The table lists 16 crystals of space group I4/mmm with their density and formation energy. All values were calculated with optB86b-vdW in VASP.

| crystal | density (g/cm³) | formation energy (eV/atom) |
|---|---|---|
| ReGe2 | 12.0 | 0.1958 |
| Hf2Cu | 12.7 | -0.1667 |
| Li2GeN2 | 2.6 | -0.2290 |
| AlFe2Mo | 7.9 | -0.2356 |
| Pt3Mo | 18.6 | -0.2849 |
| TiGe2 | 6.6 | -0.2910 |
| Sn4PbTe5 | 6.7 | -0.3354 |
| TiAl3 | 3.4 | -0.4154 |
| Li2SiN2 | 1.7 | -0.4754 |
| Sn4PbSe5 | 6.5 | -0.5100 |
| BaRh2As2 | 7.8 | -0.8151 |
| ZrHf2C3 | 10.6 | -1.0463 |
| Ti3C2N | 5.1 | -1.3299 |
| Zr3C2N | 6.8 | -1.3612 |
| Hf3C2N | 13.1 | -1.4311 |
| Y2Sc3N5 | 5.0 | -2.0269 |

Here the formation energy does not follow the density in any clear way. Take Sn4PbTe5, with a density of 6.7 g/cm³, and Zr3C2N, with 6.8 g/cm³. The two are close. The formation energy, at -0.3354 eV/atom and -1.3612 eV/atom, is not. A single element changes in the series Ti3C2N -1.3299 eV/atom, Zr3C2N -1.3612 eV/atom, Hf3C2N -1.4311 eV/atom, each time to the one below it. The formation energy goes down each time.